**Calculated minimum direct gap, ionisation energy and electron affinity for films that contain aluminium**

Here are 10 films that contain aluminium. The columns show minimum direct gap, ionisation energy and electron affinity. These are calculated values. The method is HSE06, and the program is VASP 6.6.1. These calculations used fixed structures. They had been relaxed earlier with PBE.

```
crystal	crystal structure	film	minimum direct gap (eV)	ionisation energy (eV)	electron affinity (eV)
ScAlN2(11-20)	P3m1	10.0 Å	3.200	4.919	1.760
AlPO4(001)	P2_1	9.0 Å	5.519	9.081	3.629
YSc2AlN4(110)	–	10 Å, Al at the surface	1.456	5.174	3.718
Al2CS(11-20)	R3m	8.6 Å	1.549	5.071	3.738
Al4InAs2P3(010)	Cm	8.0 Å	2.226	5.962	3.908
Al3SbAsP(010)	Imm2	8.2 Å	1.811	5.409	3.998
Al5As3P2(11-20)	R3m	8.0 Å	2.185	5.966	4.040
Al3AsP2(11-20)	P3m1	9.9 Å	1.761	6.038	4.435
AlInP2(11-20)	R3m	6.1 Å	1.294	5.891	4.608
Al2SbAs(11-20)	R3m	6.3 Å	0.718	5.493	4.822
```

Compare the minimum direct gap with the electron affinity. Crystals with a larger minimum direct gap mostly have a smaller electron affinity. This is a tendency, not a rule. Al5As3P2(11-20) and YSc2AlN4(110) break this trend. Al5As3P2(11-20) has the larger minimum direct gap of the two, 2.185 eV against 1.456 eV. Yet its electron affinity is larger: 4.040 eV against 3.718 eV. The top value of the electron affinity belongs to Al2SbAs(11-20): 4.822 eV. The bottom value belongs to ScAlN2(11-20): 1.760 eV.